**Films that contain vanadium and their mean nearest-neighbour distance, work function, surface energy and density of states near the Fermi level**

For 8 films that contain vanadium we calculated the mean nearest-neighbour distance, work function, surface energy and density of states near the Fermi level with PBEsol in the unnamed code, and the table collects those values.

| crystal | crystal structure | film | mean nearest-neighbour distance (Å) | work function (eV) | surface energy (J/m²) | DOS within 0.2 eV of the Fermi level (states/eV per atom) |
|---|---|---|---|---|---|---|
| ScVSi4(110) | F222 | 6.2 Å | 2.475 | 3.96 | 2.04 | 0.71 |
| VGe2(11-20) | P6_222 | 4.0 Å | 2.465 | 4.55 | 1.40 | 0.71 |
| V2SbTeS(010) | P2_1/m | 9.9 Å | 2.417 | 4.58 | 1.04 | 0.70 |
| V8N(100) | P4_2/mnm | 8.6 Å | 2.184 | 4.75 | 2.96 | 1.10 |
| TiVC2(110) | P4/mmm | 16.8 Å | 2.060 | 4.17 | 1.55 | 0.37 |
| HfVB2(110) | Pmn2_1 | 8.2 Å | 2.019 | 4.12 | 3.45 | 0.54 |
| V2C(11-20) | CdI2 type | 4.3 Å | 1.948 | 3.93 | 3.66 | 0.90 |
| VMnO4(100) | Cmmm | 9.4 Å | 1.828 | 6.31 | 0.86 | 0.34 |

The work function spans from 3.93 eV for V2C(11-20) up to 6.31 eV for VMnO4(100). Now compare surface energy with work function: crystals with a higher surface energy mostly have a smaller work function. Not every crystal fits, though. V8N(100) has a surface energy of 2.96 J/m² against 1.40 J/m² for VGe2(11-20), but its work function, at 4.75 eV, is larger than the 4.55 eV of VGe2(11-20).